### Calculated band gaps of crystals of space group P3m1 that contain arsenic

For 9 crystals of space group P3m1 that contain arsenic, the band gaps were computed at the GLLB-SC level with GPAW. The results are collected in the table. All crystal structures had first been relaxed with r2SCAN before the values were calculated. Mean atomic masses are obtained from the formulas alone and were not calculated.

| crystal | mean atomic mass (u) | band gap (eV) |
|---|---|---|
| In2AsP | 84 | 0.593 |
| AlGaInAs3 | 73 | 0.683 |
| Ga3AlAs4 | 67 | 1.202 |
| AlInAs2 | 73 | 1.298 |
| AlIn3AsP3 | 67 | 1.344 |
| B3AsP2 | 28 | 1.603 |
| BaMg2AsP | 58 | 2.302 |
| SrMg2AsP | 48 | 2.772 |
| CaMg2AsP | 39 | 2.778 |

Crystals with a larger band gap tend to have a lower mean atomic mass. Against this trend, the mean atomic mass of SrMg2AsP (48 u) is higher than that of B3AsP2 (28 u), even though the band gap of SrMg2AsP (2.772 eV) is larger than that of B3AsP2 (1.603 eV). A steady fall of the band gap is observed down the group in the series CaMg2AsP 2.778 eV, SrMg2AsP 2.772 eV, BaMg2AsP 2.302 eV, in which only one element is changed.